This table covers 6 films with (10-10) faces that contain sulfur. Its columns give the density of states near the Fermi level, work function and net spin moment per atom. The numbers come from PBE calculations run in VASP.

| crystal | crystal structure | film | DOS within 0.2 eV of the Fermi level (states/eV per atom) | work function (eV) | net moment per atom (μB) |
|---|---|---|---|---|---|
| Cr3Ge3Te4S2(10-10) | – | 11 Å, S at the surface | 0.4 | 4.6 | 1.00 |
| Mn3Zn3Te4S2(10-10) | – | 11 Å, S at the surface | 0.5 | 5.2 | 1.08 |
| TiCrS2(10-10) | P-3m1 | 8.8 Å | 0.6 | 4.4 | 0.93 |
| TiFeS2(10-10) | P-3m1 | 11.6 Å | 0.7 | 4.6 | 0.56 |
| Ti3SeS2(10-10) | – | 8 Å, Se at the surface | 0.9 | 4.0 | 0.27 |
| Ti3TeS2(10-10) | – | 8 Å, Te at the surface | 1.0 | 4.0 | 0.28 |

A pattern appears when we sort by density of states near the Fermi level. As the density of states near the Fermi level becomes higher, the net spin moment per atom mostly becomes smaller. Some crystals may break the pattern. Here is one exception. The density of states near the Fermi level of Mn3Zn3Te4S2(10-10) is 0.5 states/eV per atom, and that of Cr3Ge3Te4S2(10-10) is 0.4 states/eV per atom. So Mn3Zn3Te4S2(10-10) has the higher density of states near the Fermi level. But the net spin moment per atom of Mn3Zn3Te4S2(10-10) is larger: 1.08 μB, compared with 1.00 μB for Cr3Ge3Te4S2(10-10). Let us start with the density of states near the Fermi level. Ti3TeS2(10-10) has the highest density of states near the Fermi level in the table, at 1.0 states/eV per atom. Cr3Ge3Te4S2(10-10) has the lowest, at 0.4 states/eV per atom.